Calculated minimum direct gap, minimum optical phonon frequency, formation energy and mean nearest-neighbour distance of crystals that contain fluorine

The table below lists the minimum direct gap, minimum optical phonon frequency, formation energy and mean nearest-neighbour distance of 7 crystals that contain fluorine, all calculated with PBE in ABINIT 10.8.3.

\begin{tabular}{lrrrrr}
\hline
crystal & structure & minimum direct gap (eV) & min. optical phonon at Γ (cm⁻¹) & formation energy (eV/atom) & mean nearest-neighbour distance (Å) \\
\hline
BaF2 & fluorite & 6.7 & 166.90 & -3.86 & 2.719 \\
PbF2 & fluorite & 4.6 & 97.08 & -2.42 & 2.595 \\
ZrNF & half-Heusler & 3.7 & 234.01 & -2.31 & 2.255 \\
HfNF & half-Heusler & 4.1 & 230.09 & -2.33 & 2.239 \\
CaF2 & fluorite & 7.4 & 229.75 & -3.97 & 2.384 \\
SrF2 & fluorite & 6.9 & 195.52 & -3.94 & 2.533 \\
TiNF & half-Heusler & 2.3 & 145.37 & -1.84 & 2.133 \\
\hline
\end{tabular}

Here the relation is strict: the order of the crystals by minimum direct gap is exactly their order by formation energy turned around. The minimum direct gap ranges from 2.3 eV for TiNF up to 7.4 eV for CaF2.